In the table that follows, each of 9 crystals of four elements is listed with its maximum atomic spin moment and volume per atom, as calculated in VASP 6.6.1 with PBE. Volumes calculated with PBE are usually slightly larger than measured, which makes the densities slightly too low.

```
crystal	structure	max. spin moment of an atom (μB)	volume per atom (Å³)
CaEuMn4P4	P2/m	6.4	17.00
Zr3Ti2NiSb3	P6_3/mcm	0.0	19.57
Y3V8MnGe10	Cm	2.6	16.06
VCo3Rh3As4	P-6m2	2.4	14.10
HfTi4MnNi6	P-3m1	2.5	13.68
La2FeMoSi2	P-4m2	2.1	21.30
LuYCo8C8	P-4m2	0.0	9.10
InCoAgSb	Pmn2_1	0.5	20.31
Zr6Zn16Co6Cu	Fm-3m	0.4	14.98
```

If we split the table, the 3 crystals that contain manganese come to a mean maximum atomic spin moment of 3.8 μB, and the remaining ones to 0.9 μB. Sorting the crystals by volume per atom leaves the maximum atomic spin moment scattered, so within this table the two are not clearly related.